Calculated minimum optical phonon frequency, Poisson's ratio, shear modulus and bulk modulus of crystals that contain magnesium

Calculated minimum optical phonon frequency, Poisson's ratio, shear modulus and bulk modulus are given for 7 crystals that contain magnesium. The calculations used HSE06 and were run in VASP 6.6.1.

| crystal | structure | min. optical phonon at Γ (cm⁻¹) | Poisson's ratio | shear modulus (GPa) | bulk modulus (GPa) |
|---|---|---|---|---|---|
| SrMg2AsP | P3m1 | 115.1 | 0.1993 | 41 | 55 |
| CaMg2AsP | P3m1 | 136.5 | 0.2069 | 42 | 58 |
| MgZrAlIr | F-43m | 153.1 | 0.3014 | 71 | 155 |
| MgZrInIr | F-43m | 131.4 | 0.3213 | 59 | 144 |
| MgTe | wurtzite | 41.3 | 0.3416 | 13 | 37 |
| Mg2AlAgSe4 | I-42m | 49.6 | 0.3447 | 18 | 53 |
| MgZrTlIr | F-43m | 119.2 | 0.3697 | 40 | 141 |

MgZrAlIr has the highest minimum optical phonon frequency in this set (153.1 cm⁻¹). The lowest value is that of MgTe (41.3 cm⁻¹). Crystals with a higher minimum optical phonon frequency tend to have a higher shear modulus as well, though not in every case. The tendency does not hold for CaMg2AsP compared with MgZrInIr. With a higher minimum optical phonon frequency (136.5 cm⁻¹, against 131.4 cm⁻¹ for MgZrInIr), CaMg2AsP has a lower shear modulus, 42 GPa against 59 GPa. The 3 crystals that contain zirconium have a mean minimum optical phonon frequency of 134.6 cm⁻¹. For the others the mean is 85.6 cm⁻¹.